# Density of states near the Fermi level, surface energy and work function in films that contain tantalum

The table below lists the density of states near the Fermi level, surface energy and work function of 12 films that contain tantalum, all of which I calculated with PBEsol in Quantum ESPRESSO.

```
crystal         crystal structure    film  DOS within 0.2 eV of the Fermi level (states/eV per atom)  surface energy (J/m²)  work function (eV)
Ta5MoC6(100)                 C2/m   4.7 Å                                                        0.7                    3.7               4.333
Ta2CoMo(110)              Heusler   6.6 Å                                                        1.0                    2.8               4.723
TaAlRu2(110)              Heusler   6.5 Å                                                        0.8                    2.9               4.664
TaSiGe(0001)               P3_212   6.6 Å                                                        0.8                    2.3               4.298
Ti2TaAl3(110)                Pmmm   4.6 Å                                                        1.4                    2.0               4.587
TaNb3N4(100)                 Imm2   7.3 Å                                                        0.5                    3.3               4.229
TaWGe4(100)                  Cmmm   9.4 Å                                                        0.6                    2.0               4.312
Ta2W3Mo(010)                 Cmm2   6.8 Å                                                        0.9                    3.3               4.909
Zr2TaC3(10-10)              P-3m1  11.2 Å                                                        0.4                    3.7               3.592
TaAl(110)                  P4/mmm  11.9 Å                                                        0.6                    2.3               4.225
TaGe2(0001)                P6_222  11.2 Å                                                        0.7                    2.0               4.399
Ta4WC5(010)                  Immm   6.6 Å                                                        0.5                    1.8               3.631
```

The work function ranges from 3.592 eV for Zr2TaC3(10-10) to 4.909 eV for Ta2W3Mo(010). Where one crystal has a larger work function than another, its density of states near the Fermi level is usually higher too. The density of states near the Fermi level of Ta5MoC6(100) is lower than that of TaSiGe(0001) (0.7 states/eV per atom against 0.8 states/eV per atom), even though Ta5MoC6(100) has the larger work function (4.333 eV against 4.298 eV). Ta2W3Mo(010) and Ti2TaAl3(110) depart from the tendency as well. Although Ta2W3Mo(010) has the larger work function of the two (4.909 eV versus 4.587 eV), its density of states near the Fermi level (0.9 states/eV per atom) is lower than that of Ti2TaAl3(110) (1.4 states/eV per atom).